For 13 point defects in crystals that contain germanium we calculated the distance to the site's neighbours and change in volume per atom with PBE in CP2K 2026.2, and the table collects those values.

```
crystal    crystal structure                                          defect  mean distance to neighbours (Å)  change in volume (%)
Si4Ge5Sn                  Cm                       C-doped, cell of 30 atoms                           2.0853                 −4.38
ZrGeTe                P4/nmm                       P-doped, cell of 24 atoms                           3.1799                 −2.01
Ge                   diamond                                         1.85% N                           2.1877                 −1.53
Ge2Sn                   P3m1                      Si-doped, cell of 24 atoms                           2.6262                 −0.61
Hf4Co7Ge6              Im-3m                                        12.5% Zr                           2.8122                  0.26
Si2Ge                   P3m1                      Al-doped, cell of 24 atoms                           2.4394                  0.58
GeSn7                  P-43m                      In-doped, cell of 32 atoms                           2.8687                  0.87
Ge3N4                  I-43d                       O-doped, cell of 28 atoms                           1.9664                  2.12
Si2Ge3                    Cm                      Sb-doped, cell of 30 atoms                           2.6523                  2.58
SiGe             zinc blende                                        12.5% Bi                           2.7207                  6.50
Ge5C3                     Cm                                        16.7% As                           2.0339                  9.80
Ge7C                    P3m1                                        14.3% Bi                           2.7886                 12.31
GeS                      R3m  25% Sb, −3% biaxial strain in the (0001) plane                           2.7497                 12.60
```

If you try to match distance to the site's neighbours against change in volume per atom, nothing systematic comes out here. The distance to the site's neighbours spans from 1.9664 Å for O-doped Ge3N4 up to 3.1799 Å for P-doped ZrGeTe. So two crystals can match in distance to the site's neighbours and still differ in change in volume per atom: Hf4Co7Ge6 with 12.5% Zr and Ge7C with 14.3% Bi have 2.8122 Å and 2.7886 Å, but 0.26 % and 12.31 %.